# Calculated change in volume per atom and distance to the site's neighbours for point defects in crystals that contain tin

Each row is one of 16 point defects in crystals that contain tin. The columns give the change in volume per atom and distance to the site's neighbours. These are calculated values (MACE-MPA-0, MACE).

| crystal | crystal structure | defect | change in volume (%) | mean distance to neighbours (Å) |
|---|---|---|---|---|
| Sn4Te3Se | C2/m | 25% Al | -4.510 | 2.905 |
| Si8Ge3Sn | Cm | B-doped, cell of 24 atoms | -3.542 | 2.126 |
| InAg5Sn2 | Pmm2 | 25% Ga | -2.553 | 2.984 |
| Sn3N4 | P31c | Ga-doped, cell of 28 atoms | -1.722 | 1.946 |
| Si3Ge3Sn4 | Imm2 | 12.5% Al | -1.661 | 2.590 |
| AuSn | NiAs type | Cr-doped, cell of 32 atoms | -0.809 | 2.818 |
| Si3Ge2Sn5 | R3m | 6.67% Tl | -0.073 | 2.764 |
| Cu3Au3Sn5Bi | P3m1 | 11.1% Ag | -0.016 | 2.894 |
| Ge3Sn | C2/m | As-doped, cell of 32 atoms | 0.058 | 2.603 |
| Si5Ge3Sn6 | Cm | 8.33% Sb | 0.134 | 2.784 |
| SnC | P6_3mc | B-doped, cell of 48 atoms | 0.184 | 2.195 |
| Sn | Cmce | 3.12% Pb | 0.537 | 3.408 |
| Ge5Sn2Pb3 | R3m | 12.5% Bi | 0.883 | 2.768 |
| ZnNiSn2 | P-3m1 | 16.7% Ag, −2% biaxial strain in the (0001) plane | 1.008 | 2.806 |
| CoCuSn2 | P-3m1 | 11.1% Zn | 1.706 | 2.711 |
| SnSiO4 | Cmmm | Bi-doped, +2% biaxial strain in the (001) plane, cell of 24 atoms | 2.033 | 2.178 |

Of all crystals in the table, Bi-doped SnSiO4 has the largest change in volume per atom (2.033 %). Sn4Te3Se with 25% Al has the smallest change in volume per atom (-4.510 %). Plot change in volume per atom against distance to the site's neighbours for these crystals. The points show no clear pattern. For Sn4Te3Se with 25% Al and Cu3Au3Sn5Bi with 11.1% Ag, the distance to the site's neighbours is close: 2.905 Å versus 2.894 Å. The change in volume per atom is not close: -4.510 % versus -0.016 %.